# Results for point defects in crystals that contain tungsten: maximum shift of a host atom, defect formation energy and outward shift of the neighbours

The table lists the calculated maximum shift of a host atom, defect formation energy and outward shift of the neighbours of 12 point defects in crystals that contain tungsten. All values were obtained with MACE-MPA-0+D3(BJ) in MACE.

```
crystal,crystal structure,defect,max. shift of a host atom (Å),defect formation energy (eV),mean outward shift of neighbours (Å)
WMoTe2S2,P3m1,"W vacancy, cell of 23 atoms",0.202,2.101,-0.08
WTeS,P-6m2,"Te vacancy, cell of 23 atoms",0.243,1.485,-0.18
WMoS4,R3m,"W vacancy, cell of 23 atoms",0.086,4.803,-0.08
WSeS,–,"S-on-W antisite, sheet, cell of 36 atoms",0.118,3.840,0.04
W4TeSe7,Pm,"Se vacancy (site 7 of 7), cell of 23 atoms",0.100,3.109,-0.04
W3MoS8,Imm2,"W vacancy (site 1 of 2), cell of 23 atoms",0.138,5.204,-0.12
W2Se3S,P3m1,"Se vacancy (site 2 of 3), cell of 23 atoms",0.093,2.814,-0.06
WMoSe2S2,Cm,"S-on-Se antisite (site 4 of 4), cell of 24 atoms",0.022,-0.493,-0.01
WMoSe3S,P3m1,"S-on-W antisite, cell of 24 atoms",0.199,4.566,0.09
WMoSe4,Pmma,"Mo vacancy, cell of 23 atoms",0.156,3.669,-0.11
WMo3Se8,Pmm2,"Se-on-Mo antisite (site 2 of 3), cell of 24 atoms",0.164,3.994,0.12
WS2,P6_3/mmc,"S vacancy, +2.4% biaxial strain in the (0001) plane, cell of 23 atoms",0.180,2.175,0.14
```

The largest outward shift of the neighbours in the table is found for the S vacancy in WS2, at 0.14 Å, and the smallest for the Te vacancy in WTeS, at -0.18 Å. The outward shift of the neighbours does not follow the maximum shift of a host atom in any clear way for these crystals. The mean outward shift of the neighbours amounts to -0.10 Å for the 3 crystals that contain tellurium and to 0.00 Å for all other crystals in the table.

Defect energies are reported for neutral defects, with atoms exchanged with the pure elements.